### Table of mean nearest-neighbour distance, lattice parameter c and density for crystals of space group P-3m1 that contain nitrogen

This entry covers 7 crystals of space group P-3m1 that contain nitrogen. Their mean nearest-neighbour distance, lattice parameter c and density were calculated with AM05, using VASP. The mean atomic mass needs no calculation. The formula fixes it.

```
crystal  mean nearest-neighbour distance (Å)  mean atomic mass (u)   c (Å)  density (g/cm³)
Li2MnN2                               1.9361                 19.37  5.3677             3.89
NbMoN2                                2.1740                 54.22  5.7140             8.90
TaNbN2                                2.2117                 75.47  5.8450            11.74
Ti2NbN3                               2.1174                 38.44  7.4809             6.53
Hf2NbN3                               2.2107                 81.98  7.6928            12.28
Zr2NbN3                               2.2420                 52.90  7.7531             7.72
MnAg2N2                               2.1638                 59.74  8.0673             8.62
```

Crystals with a higher density mostly have a higher mean atomic mass as well. The tendency has exceptions. Compare NbMoN2 with MnAg2N2. The density of NbMoN2 is higher, at 8.90 g/cm³ versus 8.62 g/cm³. Its mean atomic mass, at 54.22 u versus 59.74 u, is lower all the same.

The volume per atom of MnAg2N2 is 11.5 Å³. For NbMoN2 it is 10.1 Å³. This is why MnAg2N2 is the less dense of the two despite its heavier atoms. Density is mean atomic mass divided by volume per atom. Hf2NbN3 has the highest density in the table, at 12.28 g/cm³. Li2MnN2 has the lowest, at 3.89 g/cm³.